Calculated shear modulus, bulk modulus and density of crystals of space group P-6 that contain phosphorus

The table below lists the calculated shear modulus, bulk modulus and density of 15 crystals of space group P-6 that contain phosphorus. All values were obtained with PET-OMat-S in UPET 0.3.1.

\begin{tabular}{lrrr}
\hline
crystal & shear modulus (GPa) & bulk modulus (GPa) & density (g/cm³) \\
\hline
GaNi6SnP & 49 & 157.13 & 8.413 \\
Ta2NbP3 & 37 & 155.50 & 8.400 \\
Ta2VP3 & 35 & 142.17 & 8.203 \\
Fe6As2P & 54 & 159.72 & 7.901 \\
Ca3Au3Sb2P & 19 & 58.40 & 7.808 \\
Mn3Pd3AsP2 & 25 & 94.85 & 7.787 \\
TaNbP2 & 27 & 140.31 & 7.653 \\
Fe6AsP2 & 82 & 195.50 & 7.607 \\
Mg3Hg3As2P & 9 & 50.75 & 7.248 \\
Ca3Ag3Sb2P & 29 & 53.55 & 5.629 \\
Ca6Ag6As5P & 36 & 59.70 & 5.527 \\
Mg5Co9P7 & 65 & 150.16 & 5.467 \\
Ca3Ag3AsP2 & 38 & 63.64 & 5.165 \\
Si3Sn3P8 & 20 & 49.36 & 3.193 \\
Si3Ge3P8 & 23 & 59.30 & 2.840 \\
\hline
\end{tabular}

In general, the shear modulus is higher where the bulk modulus is higher, although the trend is not strict. The trend does not hold for Ta2VP3 and Ca3Ag3AsP2. Although the bulk modulus of Ta2VP3, 142.17 GPa, is higher than that of Ca3Ag3AsP2, 63.64 GPa, its shear modulus is lower, at 35 GPa against 38 GPa. The values of the shear modulus span from 9 GPa, found for Mg3Hg3As2P, to 82 GPa, found for Fe6AsP2.